For 8 films that contain chlorine, we calculated the ionisation energy, electron affinity and minimum direct gap. The calculations used PBE and were carried out in SIESTA. These calculations start from structures relaxed with PBEsol.

```
crystal	crystal structure	film	ionisation energy (eV)	electron affinity (eV)	minimum direct gap (eV)
Na3Li3I2Cl4(110)	P2/m	10.4 Å	5.7	2.279	3.5
KClO4(001)	Pnma	10.9 Å	7.2	1.435	5.8
BaCSNCl(010)	P2_1/m	6.9 Å	5.3	1.402	3.9
Ca2NCl(11-20)	R-3m	5.4 Å	2.0	1.339	0.8
LaClO(100)	P4/nmm	8.1 Å	5.6	1.214	4.6
Rb4PCl(100)	Pmn2_1	10.7 Å	1.0	0.841	0.2
Cs5Br4Cl(100)	I4/m	11.3 Å	5.2	0.679	4.5
Cs3Rb3IBr2Cl3(010)	Cmm2	8.7 Å	4.7	0.470	4.3
```

Crystals with a higher ionisation energy tend to have a larger electron affinity as well. The tendency does not hold for Cs5Br4Cl(100) and Ca2NCl(11-20). Of the two, Cs5Br4Cl(100) has the higher ionisation energy, at 5.2 eV compared with 2.0 eV. But its electron affinity of 0.679 eV is smaller than the 1.339 eV of Ca2NCl(11-20). One more pair runs against the pattern, Cs3Rb3IBr2Cl3(010) and Rb4PCl(100). Of the two, Cs3Rb3IBr2Cl3(010) has the higher ionisation energy, 4.7 eV against 1.0 eV. Its electron affinity is still smaller, at 0.470 eV compared with 0.841 eV for Rb4PCl(100). At the top of the electron affinity scale sits Na3Li3I2Cl4(110), with 2.279 eV. At the bottom sits Cs3Rb3IBr2Cl3(010), with 0.470 eV.